The following table gives calculated values of electronic permittivity and lattice parameter a for 9 crystals of space group F-43m that contain chlorine. All calculations used PBE and were run in Quantum ESPRESSO 7.5.

\begin{tabular}{lrr}
\hline
crystal & electronic relative permittivity & a (Å) \\
\hline
CsRbSnCl6 & 2.746 & 10.578 \\
CsClO4 & 2.090 & 8.105 \\
CsRbPtCl6 & 2.978 & 10.394 \\
RbClO4 & 2.051 & 7.830 \\
CsKTeCl6 & 3.098 & 10.621 \\
CsKAgSbCl6 & 4.292 & 10.777 \\
CsRbZrCl6 & 2.784 & 10.600 \\
RbKHfCl6 & 2.732 & 10.345 \\
CsRbHfCl6 & 2.718 & 10.577 \\
\hline
\end{tabular}

Of all entries, CsKAgSbCl6 has the largest lattice parameter a (10.777 Å) and RbClO4 the smallest (7.830 Å). In general, the higher the electronic permittivity, the larger the lattice parameter a, although the trend is not strict. An exception: CsRbPtCl6 has a higher electronic permittivity than CsRbSnCl6 (2.978 and 2.746), but the lattice parameter a of CsRbPtCl6, 10.394 Å, is smaller than that of CsRbSnCl6, 10.578 Å.

Whether every crystal in the list can be made is not decided by such calculations. Some of them are purely hypothetical.